The table holds calculated formation energy and net spin moment per atom. It covers 9 crystals of space group Pmm2. The calculations used rVV10 in VASP 6.6.1. The mean atomic mass is not a calculated result. It follows from the formula.

```
crystal     mean atomic mass (u)  formation energy (eV/atom)  net moment per atom (μB)
TiCrCl2O2                     34                      -2.125                      0.67
TiCrBr2O2                     49                      -1.985                      0.67
Cr3InCl4O4                    40                      -1.688                      0.75
TiGaS2Br2                     57                      -1.118                      0.16
CrGaS2Br2                     58                      -0.849                      0.50
CrCoS2Br2                     56                      -0.724                      0.50
TiReMo2Te8                   121                      -0.144                      0.02
MnFePBr                       55                      -0.117                      0.97
CoRu11                        98                       0.030                      0.06
```

Of all entries, MnFePBr has the largest net spin moment per atom: 0.97 μB. At the other end is TiReMo2Te8, with 0.02 μB. The mean atomic mass and the net spin moment per atom tend to move in opposite directions. A higher mean atomic mass usually comes with a smaller net spin moment per atom. Not every pair fits. For MnFePBr the mean atomic mass is 55 u and the net spin moment per atom is 0.97 μB. For TiCrCl2O2 they are 34 u and 0.67 μB. The net spin moment per atom of MnFePBr is larger, although its mean atomic mass is higher. Crystals that contain oxygen: 3 entries, mean net spin moment per atom 0.70 μB. All others: mean net spin moment per atom 0.37 μB.